For 13 crystals that contain gold, the density, formation energy and mean nearest-neighbour distance were calculated with PBE, using VASP, and the results are collected in the following table. The column with the mean atomic mass requires no calculation, since it is determined by the formula alone.

<table>
<tr><th>crystal</th><th>structure</th><th>mean atomic mass (u)</th><th>density (g/cm³)</th><th>formation energy (eV/atom)</th><th>mean nearest-neighbour distance (Å)</th></tr>
<tr><td>Au2B3</td><td>P6_3/mmc</td><td>85.3</td><td>11.7</td><td>0.67</td><td>2.07</td></tr>
<tr><td>Cd2AgAuPb2</td><td>F222</td><td>157.3</td><td>10.6</td><td>-0.03</td><td>2.99</td></tr>
<tr><td>NiAu3Sn4</td><td>P2/m</td><td>140.6</td><td>10.6</td><td>-0.19</td><td>2.72</td></tr>
<tr><td>Zn3Au</td><td>R-3m</td><td>98.3</td><td>10.2</td><td>-0.05</td><td>2.75</td></tr>
<tr><td>In2NiCu2Au</td><td>P-6m2</td><td>102.1</td><td>10.2</td><td>0.03</td><td>2.61</td></tr>
<tr><td>AuSn2Pb2</td><td>Aea2</td><td>169.8</td><td>9.9</td><td>-0.06</td><td>2.95</td></tr>
<tr><td>Li2AuBi</td><td>F-43m</td><td>105.0</td><td>8.9</td><td>-0.45</td><td>2.94</td></tr>
<tr><td>In4Au</td><td>Ccce</td><td>131.2</td><td>8.4</td><td>-0.12</td><td>2.90</td></tr>
<tr><td>Li2AuP</td><td>Cmcm</td><td>60.5</td><td>5.9</td><td>-0.60</td><td>2.47</td></tr>
<tr><td>Na2AuSb</td><td>Cmcm</td><td>91.2</td><td>5.7</td><td>-0.46</td><td>2.93</td></tr>
<tr><td>Cs2InAuI6</td><td>P4/mmm</td><td>133.9</td><td>5.2</td><td>-0.93</td><td>3.20</td></tr>
<tr><td>Cs2LuAuI6</td><td>P4/mmm</td><td>139.9</td><td>4.9</td><td>-1.23</td><td>3.16</td></tr>
<tr><td>KAuO5</td><td>Ibam</td><td>45.2</td><td>4.2</td><td>-0.21</td><td>1.75</td></tr>
</table>

Of the crystals listed, Au2B3 has the highest density, 11.7 g/cm³, and KAuO5 the lowest, 4.2 g/cm³. In general, a higher formation energy goes together with a higher density. Compare KAuO5 with Li2AuP. The formation energy is higher for KAuO5 (-0.21 eV/atom, against -0.60 eV/atom), while the density of KAuO5 is lower (4.2 g/cm³, against 5.9 g/cm³).